**Table of minimum direct gap and ionisation energy for films with (111) faces**

The table below lists the minimum direct gap and ionisation energy of 7 films with (111) faces. I calculated all values with PBEsol in ABINIT.

| crystal | crystal structure | film | minimum direct gap (eV) | ionisation energy (eV) |
|---|---|---|---|---|
| CaCl2(111) | fluorite | 7.6 Å | 5.2 | 7.3 |
| Li2Se(111) | antifluorite | 6.9 Å | 3.2 | 4.7 |
| Li2Te(111) | antifluorite | 3.7 Å | 3.1 | 4.8 |
| Li2O(111) | antifluorite | 7.9 Å | 3.0 | 4.0 |
| C(111) | diamond | 6.2 Å, H-capped | 2.9 | 3.8 |
| Si(111) | diamond | 12.6 Å, H-capped | 1.7 | 4.7 |
| Mg2Ge(111) | antifluorite | 18.4 Å | 0.8 | 3.3 |

The ionisation energy ranges from 3.3 eV for Mg2Ge(111) to 7.3 eV for CaCl2(111). Crystals with a higher ionisation energy mostly have a larger minimum direct gap as well. Compare Si(111) with Li2O(111). Although Si(111) has the higher ionisation energy, 4.7 eV against 4.0 eV, its minimum direct gap of 1.7 eV is smaller than that of Li2O(111), 3.0 eV.